Below are 10 crystals of two elements. For each, the mean nearest-neighbour distance, net spin moment per atom and density were calculated. The calculations used PBEsol in GPAW.

```
crystal             mean nearest-neighbour distance (Å)  net moment per atom (μB)  density (g/cm³)
MnIr (CsCl type)                                   2.60                       2.0             15.2
FePd (NiAs type)                                   2.65                       1.6             10.1
Co3Ag (Cu3Au type)                                 2.57                       1.3              9.8
NiCu (P4/mmm)                                      2.47                       0.2              9.4
MnNi (Amm2)                                        2.46                       0.0              8.8
Fe2Si (P-3m1)                                      2.37                       0.7              7.3
Ti3Co (P4/mmm)                                     2.61                       0.1              5.8
MnSe (Cmc2_1)                                      2.46                       0.0              4.8
VSi3 (Pm-3n)                                       2.43                       0.3              4.2
FeCl3 (ReO3 type)                                  2.34                       0.0              2.6
```

Crystals with a larger net spin moment per atom mostly have a higher density as well. VSi3 is an exception. Its net spin moment per atom is larger than that of MnNi, 0.3 μB against 0.0 μB. Yet its density is lower, 4.2 g/cm³ against 8.8 g/cm³. The tendency fails for Fe2Si and NiCu too. With 0.7 μB against 0.2 μB, Fe2Si has the larger net spin moment per atom. Its density, 7.3 g/cm³, is lower than the 9.4 g/cm³ found for NiCu.